Logged here are 13 crystals of space group P-31m with their mean nearest-neighbour distance, density and formation energy, computed at the r2SCAN level using VASP. The mean atomic mass is not a calculated result. It follows directly from the formula.

```
crystal      mean nearest-neighbour distance (Å)  density (g/cm³)  mean atomic mass (u)  formation energy (eV/atom)
Zr10AlCd6Sn                                 2.91              7.3                  96.2                      -0.141
SrBi2S6                                     2.67              4.6                  77.5                      -0.389
SrAs2S6                                     2.43              3.4                  47.8                      -0.394
Zr10ZnCdPb6                                 2.91              9.6                 129.6                      -0.400
Ta6CN2                                      2.16             15.4                 125.1                      -0.932
CaZnTe2                                     3.02              5.2                  90.2                      -0.957
La10Sn6ICl                                  3.28              6.5                 125.8                      -1.132
LiInPb2O6                                   2.11              8.0                  63.2                      -1.298
SrBi2O6                                     2.17              6.9                  66.8                      -1.522
CaAs2O6                                     1.90              4.6                  31.8                      -1.984
LaCrTeO6                                    2.01              5.5                  46.1                      -2.122
BaW2O6                                      2.06              7.1                  66.8                      -2.426
BaMo2O6                                     2.05              5.1                  47.2                      -2.445
```

Mean nearest-neighbour distance runs from 1.90 Å for CaAs2O6 up to 3.28 Å for La10Sn6ICl. Taken across the table, the crystals with the larger mean nearest-neighbour distance mostly show the higher mean atomic mass too. SrBi2S6 goes against this: its mean nearest-neighbour distance is larger than that of Ta6CN2 (2.67 Å against 2.16 Å), yet its mean atomic mass is lower (77.5 u against 125.1 u). Mean nearest-neighbour distance hardly separates Ta6CN2 from SrBi2O6 (2.16 Å and 2.17 Å), whereas mean atomic mass does so clearly (125.1 u and 66.8 u).